## Minimum direct gaps of crystals of space group C2/m: calculated values

The table lists the minimum direct gaps of 14 crystals of space group C2/m, as calculated with r2SCAN in the unnamed plane-wave code. Before the values were calculated, the structures were relaxed with PBEsol. It should be kept in mind that the mean atomic mass is given by the formula alone.

| crystal | mean atomic mass (u) | minimum direct gap (eV) |
|---|---|---|
| Tl2BiSbTe4 | 156.2 | 0.29 |
| InB2N3 | 29.7 | 0.42 |
| Sc3Al2BN6 | 23.6 | 0.49 |
| SrCaCd4Sb4 | 106.4 | 0.55 |
| Cd3Se4 | 93.3 | 0.57 |
| YSc5N6 | 33.1 | 0.64 |
| B2SbN3 | 30.9 | 0.73 |
| GeSe4C | 66.8 | 0.77 |
| Sc3Al2InN6 | 32.3 | 1.25 |
| Sr4TaRhO8 | 54.5 | 1.35 |
| Sc4InN5 | 36.5 | 1.68 |
| SnSiO4 | 35.1 | 3.36 |
| Al4SnO8 | 27.3 | 4.38 |
| HfGeO4 | 52.5 | 4.41 |

No consistent trend of the mean atomic mass with the minimum direct gap could be identified in the table. Averaged over the 4 crystals that contain oxygen, the minimum direct gap is 3.38 eV, while the remaining crystals average 0.74 eV. The largest minimum direct gap in the table is found for HfGeO4 (4.41 eV), the smallest for Tl2BiSbTe4 (0.29 eV).